All the values in the table below come from calculations, not measurements: PBEsol in VASP 6.6.1 was used to work out the defect formation energy and maximum gap near the Fermi level of 12 point defects in crystals that contain gallium.

| crystal | crystal structure | defect | defect formation energy (eV) | max. gap near the Fermi level (eV) |
|---|---|---|---|---|
| ScGaO3 | P6_3/mmc | H interstitial, cell of 31 atoms | 1.019 | 2.08 |
| Sc5GaN6 | P-6m2 | N vacancy (site 4 of 4), cell of 35 atoms | 2.433 | 0.29 |
| Ga4SnSe7 | Pc | Sn-on-Se antisite (site 6 of 7), cell of 24 atoms | 1.944 | 0.33 |
| AlGaIn2O6 | P-6m2 | Al-on-In antisite, cell of 40 atoms | -2.936 | 1.67 |
| GaCuI4 | I-4 | Cu vacancy, cell of 29 atoms | 0.669 | 1.84 |
| AlGa4InN6 | P3m1 | Al-on-Ga antisite (site 1 of 4), cell of 36 atoms | -1.724 | 1.03 |
| Ga2AsP | Cm | H interstitial, −0.75% biaxial strain in the (11-20) plane, cell of 37 atoms | 1.712 | 0.79 |
| Y3Al2GaIn2N8 | Cm | Y-on-In antisite (site 2 of 2), cell of 32 atoms | -3.950 | 1.20 |
| AlGaO3 | C2/m | Al-on-Ga antisite, cell of 30 atoms | -2.938 | 3.39 |
| Al5GaAs6 | P3m1 | H interstitial, cell of 37 atoms | 1.463 | 1.12 |
| GaInO3 | R3c | H interstitial, cell of 41 atoms | 1.071 | 1.62 |
| Al5GaP6 | Pm | P interstitial, cell of 25 atoms | 3.324 | 0.25 |

The maximum gap near the Fermi level ranges from 0.25 eV for the P interstitial in Al5GaP6 up to 3.39 eV for the Al-on-Ga antisite in AlGaO3. There is a tendency here: the larger the maximum gap near the Fermi level, the lower the defect formation energy. It does not hold for every pair.

Compare the H interstitial in ScGaO3 with the Y-on-In antisite in Y3Al2GaIn2N8. Although the H interstitial in ScGaO3 has the larger maximum gap near the Fermi level of the two (2.08 eV and 1.20 eV), its defect formation energy of 1.019 eV is higher than the -3.950 eV of the Y-on-In antisite in Y3Al2GaIn2N8. We see this again for the H interstitial in GaInO3 and the Al-on-Ga antisite in AlGa4InN6. Here the H interstitial in GaInO3 has the larger maximum gap near the Fermi level, 1.62 eV compared with 1.03 eV for the Al-on-Ga antisite in AlGa4InN6. Even so, its defect formation energy is higher, at 1.071 eV as opposed to -1.724 eV. The mean maximum gap near the Fermi level is 2.19 eV for the 4 crystals that contain oxygen, and 0.86 eV for those that do not. All defects here are neutral. Their energies refer to atoms exchanged with the pure elements.